I used VASP 6.6.1 with PBEsol to calculate the band gap, density and volume per atom for 15 crystals of space group F-43m that contain arsenic. The table gives the values I obtained.

```
crystal      band gap (eV)  density (g/cm³)  volume per atom (Å³)
CsRbAgAsCl6           1.01            3.787                  26.9
Al2SbAs               0.45            3.995                  26.0
Ga2SbAs               0.00            5.440                  25.7
GaInAs2               0.00            5.448                  25.5
AlInAs2               0.60            4.757                  25.4
Al2AsP                1.29            3.064                  21.7
Ga2AsP                0.97            4.768                  21.4
InAu4As               0.00           14.075                  19.2
GaBAs2                0.00            5.294                  18.1
Ga2AsN                0.00            5.572                  17.0
Al2AsN                0.00            3.639                  16.3
Li5AsO                0.48            1.990                  15.0
BaNaCeAsO6            1.75            5.825                  13.4
BaSrNiAsO6            0.00            6.522                  11.6
Li6AsClO5             3.79            2.610                  11.4
```

For these crystals, knowing the volume per atom does not tell me much about the band gap. Averaged over the 4 crystals that contain oxygen, the volume per atom is 12.8 Å³. For the remaining crystals the average is 22.1 Å³. At the top of the range for volume per atom is CsRbAgAsCl6 with 26.9 Å³, and at the bottom is Li6AsClO5 with 11.4 Å³. The volume per atom is almost equal for BaSrNiAsO6 (11.6 Å³) and Li6AsClO5 (11.4 Å³). Their band gap, however, differs clearly: 0.00 eV for BaSrNiAsO6 and 3.79 eV for Li6AsClO5. Whether all of these crystals can be made is not something calculations of this kind can show, and some are known only on paper.